### Density of states near the Fermi level and work function of sheets that contain tantalum

The table below lists the density of states near the Fermi level and work function of 6 sheets that contain tantalum, calculated with r2SCAN+rVV10 in VASP 6.6.1. Prior to these calculations, the geometries were relaxed using another method, r2SCAN+D3(BJ).

```
crystal            form  DOS within 0.2 eV of the Fermi level (states/eV per atom)  work function (eV)
TaWMo2S8   single layer                                                       0.24                 5.9
TaS2           3 layers                                                       0.75                 6.1
TaNbPdS6       2 layers                                                       0.12                 5.7
TaMoSe4    single layer                                                       0.51                 5.6
HfTaTe2S2      3 layers                                                       0.47                 4.7
HfTaTe4        4 layers                                                       0.47                 4.6
```

The values of density of states near the Fermi level show no clear dependence on work function here. The highest density of states near the Fermi level in the table is found for TaS2 (0.75 states/eV per atom), and the lowest density of states near the Fermi level for TaNbPdS6 (0.12 states/eV per atom).